**Poisson's ratio and mean nearest-neighbour distance for crystals of space group Cmme**

Below are the Poisson's ratio and mean nearest-neighbour distance of 9 crystals of space group Cmme, each obtained from a PET-OMAD-S calculation in UPET 0.3.1.

```
crystal   Poisson's ratio  mean nearest-neighbour distance (Å)
NbWSi4              0.206                               2.6253
HfMoSi4             0.254                               2.6225
NbMoSi4             0.206                               2.6179
TiWSi4              0.257                               2.6145
ZrMoSi4             0.275                               2.6144
WMoSi4              0.189                               2.5911
Sc2GeS4             0.236                               2.5518
Hf4CN2              0.254                               2.2259
YSc2AlN4            0.203                               2.1979
```

In this set, the mean nearest-neighbour distance is no guide to the Poisson's ratio. Range of the mean nearest-neighbour distance: from 2.1979 Å for YSc2AlN4 to 2.6253 Å for NbWSi4. The mean nearest-neighbour distance of NbWSi4 and of TiWSi4 is almost equal, 2.6253 Å against 2.6145 Å. The Poisson's ratio is not: 0.206 against 0.257.